### Table of formation energy and elastic constant C11 for crystals that contain magnesium

For 11 crystals that contain magnesium the formation energy and elastic constant C11 were computed with PET-OMat-S, using UPET, and the results are listed below.

```
crystal	structure	formation energy (eV/atom)	C11 (GPa)
Mg5In3	P3m1	-0.0225	47
MgMnAs2	R3m	-0.0300	66
MgRuP2	R3m	-0.1258	89
Cs2Mg2BiSb	P4mm	-0.5252	39
BaMg2Bi2	P-3m1	-0.5838	58
MgHgSe2	P-4m2	-0.7134	68
MgPbTeSe	R3m	-0.7230	73
MgTiSb2S6	R3	-0.7487	69
MgTiBi2S6	R3	-0.7962	92
Mg4SnTeSe4	R3m	-0.9757	95
Mg5Se3S2	I-4m2	-1.3115	76
```

Mg5In3 has the highest formation energy, at −0.0225 eV/atom, while Mg5Se3S2 has the lowest, at −1.3115 eV/atom. On the whole, the formation energy goes down as the elastic constant C11 goes up: where the elastic constant C11 is higher, the formation energy is usually lower. An example that does not fit is MgRuP2 against MgHgSe2: 89 GPa against 68 GPa in elastic constant C11, but −0.1258 eV/atom against −0.7134 eV/atom in formation energy, so the formation energy of MgRuP2 is higher. Cs2Mg2BiSb and MgMnAs2 break the pattern as well. Although MgMnAs2 has the higher elastic constant C11 (66 GPa, compared with 39 GPa for Cs2Mg2BiSb), its formation energy of −0.0300 eV/atom is higher than the −0.5252 eV/atom of Cs2Mg2BiSb. Among the crystals, 4 contain selenium. Their average formation energy is −0.9309 eV/atom, against −0.4046 eV/atom for the rest of the table.